Using UPET 0.3.1 with PET-OMat-S, the volume per atom and maximum zone-centre phonon frequency without LO shift were calculated for 8 crystals of space group P-3m1, and the results are collected below.

```
crystal,volume per atom (Å³),"max. phonon at Γ, no LO shift (cm⁻¹)"
InCuB2C2,10.57,1026
Sc2O3,11.27,536
MgBe2P2,14.35,503
Al3Pd2,16.27,325
Si3Sn,23.93,459
Ba2SrSi6,25.02,404
TiPdTe4,27.02,242
Zr2InTe3,28.88,189
```

Volume per atom and maximum zone-centre phonon frequency without LO shift broadly run against each other in this set, with a larger volume per atom usually matched by a lower maximum zone-centre phonon frequency without LO shift. The tendency does not hold for Si3Sn and Al3Pd2. Although Si3Sn has a larger volume per atom (23.93 Å³, against 16.27 Å³ for Al3Pd2), its maximum zone-centre phonon frequency without LO shift of 459 cm⁻¹ is higher than the 325 cm⁻¹ of Al3Pd2. Among the crystals listed, Zr2InTe3 has the largest volume per atom (28.88 Å³) and InCuB2C2 the smallest (10.57 Å³).